Crystals of space group I4/mmm: effective electron mass and minimum direct gap

The table lists the effective electron mass and minimum direct gap of 10 crystals of space group I4/mmm, calculated with GLLB-SC in GPAW. Before these calculations, the structures had been relaxed with r2SCAN. Mean atomic masses come from the chemical formulas, not from the calculations.

| crystal | mean atomic mass (u) | electron mass (mₑ) | minimum direct gap (eV) |
|---|---|---|---|
| Ba2CdN2 | 83 | 0.68 | 1.63 |
| Sc2GaN3 | 34 | 0.37 | 2.01 |
| Mg4CBr4 | 48 | 0.21 | 2.73 |
| RbAgO | 70 | 0.64 | 3.63 |
| Al2GaN3 | 28 | 0.58 | 5.02 |
| CaO2 | 24 | 1.74 | 5.44 |
| BaO2 | 56 | 0.57 | 5.51 |
| SrO2 | 40 | 1.19 | 5.81 |
| Sr2SnO4 | 51 | 0.42 | 5.84 |
| SiO2 | 20 | 0.64 | 10.20 |

The effective electron mass ranges from 0.21 mₑ for Mg4CBr4 to 1.74 mₑ for CaO2. Sorting the table by minimum direct gap leaves the effective electron mass without a clear pattern. Crystals that contain oxygen, 6 in number, average 0.87 mₑ in effective electron mass. The remaining ones average 0.46 mₑ.